**Calculated mean nearest-neighbour distance, density of states near the Fermi level and Fermi velocity of crystals of three elements**

I calculated the mean nearest-neighbour distance, density of states near the Fermi level and Fermi velocity for 8 crystals of three elements with vdW-DF-cx, using SIESTA, and list the results below.

```
crystal	structure	mean nearest-neighbour distance (Å)	DOS within 0.2 eV of the Fermi level (states/eV per atom)	mean Fermi velocity (×10⁵ m/s)
AuPd2Bi	Heusler	2.8686	0.36	7.92
Cd2AgAu	Heusler	2.8782	0.24	14.92
NiPtMo2	Pmmm	2.5739	0.84	3.49
Ag2AuSn	P3m1	2.9100	0.29	11.62
Li2InNi	F-43m	2.6844	0.48	6.62
LuNi2Sn	Heusler	2.7448	0.65	3.90
Li2GaRh	F-43m	2.5933	0.33	7.71
LuInCu2	Heusler	2.8005	0.33	7.22
```

- Where the mean nearest-neighbour distance is larger, the Fermi velocity tends to be higher too.
- LuNi2Sn goes against this. Its mean nearest-neighbour distance is larger than that of Li2GaRh (2.7448 Å against 2.5933 Å), yet its Fermi velocity is lower (3.90 ×10⁵ m/s against 7.71 ×10⁵ m/s).
- Ag2AuSn has the largest mean nearest-neighbour distance in the table, at 2.9100 Å, and NiPtMo2 the smallest, at 2.5739 Å.